Band gap, ionisation energy and electron affinity computed for a set of films with (10-10) faces

The values of band gap, ionisation energy and electron affinity shown here for 13 films with (10-10) faces were obtained from calculations with PBEsol, run in Quantum ESPRESSO.

```
crystal           crystal structure              film  band gap (eV)  ionisation energy (eV)  electron affinity (eV)
YF3(10-10)                    P-3m1            17.0 Å          7.211                    8.97                   1.764
BaCl2(10-10)                  P-62m             6.9 Å          5.216                    7.53                   2.314
CsRbCl2(10-10)                P-3m1            12.0 Å          4.529                    6.28                   1.747
AlGa5N6(10-10)                 P31m             4.8 Å          1.426                    5.63                   4.202
MgO(10-10)                 P6_3/mmc            15.1 Å          3.104                    5.27                   2.165
BP(10-10)                  wurtzite            13.8 Å          0.399                    4.94                   4.539
Sn2PbSe2S(10-10)              P-3m1             7.3 Å          0.450                    4.92                   4.467
Pb3SeS2(10-10)                P-3m1            11.0 Å          0.752                    4.87                   4.114
PtTe2(10-10)              CdI2 type             3.5 Å          0.391                    4.69                   4.300
ScGaN2(10-10)                  R-3m             3.6 Å          0.962                    4.45                   3.488
Ge(10-10)                  P6_3/mmc  13.9 Å, H-capped          0.417                    4.20                   3.780
KMgSb(10-10)                 P6_3mc             4.2 Å          0.891                    3.49                   2.603
Na3Bi(10-10)               P6_3/mmc             4.7 Å          0.218                    2.76                   2.539
```

There is a general tendency for a larger band gap to go with a smaller electron affinity. The tendency does not hold for AlGa5N6(10-10) and Na3Bi(10-10). Although the band gap of AlGa5N6(10-10) is larger (1.426 eV compared with 0.218 eV), its electron affinity of 4.202 eV is larger than the 2.539 eV of Na3Bi(10-10). The largest electron affinity in the table belongs to BP(10-10) (4.539 eV), the smallest to CsRbCl2(10-10) (1.747 eV).